## Crystals with the cubic Laves structure: Poisson's ratio, shear modulus, bulk modulus and transverse speed of sound

For 13 crystals with the cubic Laves structure we calculated the Poisson's ratio, shear modulus, bulk modulus and transverse speed of sound with PBEsol, using the unnamed code, and collected the results in the table below.

| crystal | Poisson's ratio | shear modulus (GPa) | bulk modulus (GPa) | transverse speed of sound (km/s) |
|---|---|---|---|---|
| NaCu2 | 0.272 | 38.2 | 71.1 | 2.63 |
| ThRh2 | 0.360 | 56.8 | 183.6 | 2.05 |
| BaAl2 | 0.209 | 33.7 | 46.7 | 2.80 |
| ThNi2 | 0.354 | 48.0 | 148.7 | 1.97 |
| ScAl2 | 0.182 | 74.5 | 92.5 | 4.92 |
| NaPt2 | 0.269 | 77.6 | 141.7 | 2.43 |
| LaAl2 | 0.225 | 48.3 | 71.6 | 3.14 |
| ScFe2 | 0.299 | 72.7 | 156.3 | 3.34 |
| ScIr2 | 0.298 | 111.1 | 238.8 | 2.77 |
| LuNi2 | 0.313 | 62.6 | 146.9 | 2.33 |
| NbZn2 | 0.248 | 97.1 | 160.4 | 3.37 |
| YAl2 | 0.199 | 63.6 | 84.3 | 3.99 |
| ThIr2 | 0.330 | 86.5 | 224.9 | 2.16 |

Across the table, a higher transverse speed of sound tends to go with a lower Poisson's ratio. ScFe2 and NaPt2 are an example where the tendency fails: the transverse speed of sound of ScFe2 is higher (3.34 km/s against 2.43 km/s), and still its Poisson's ratio, 0.299, is higher than the 0.269 found for NaPt2. ThRh2 has the highest Poisson's ratio in the table, at 0.360. The lowest Poisson's ratio belongs to ScAl2, at 0.182.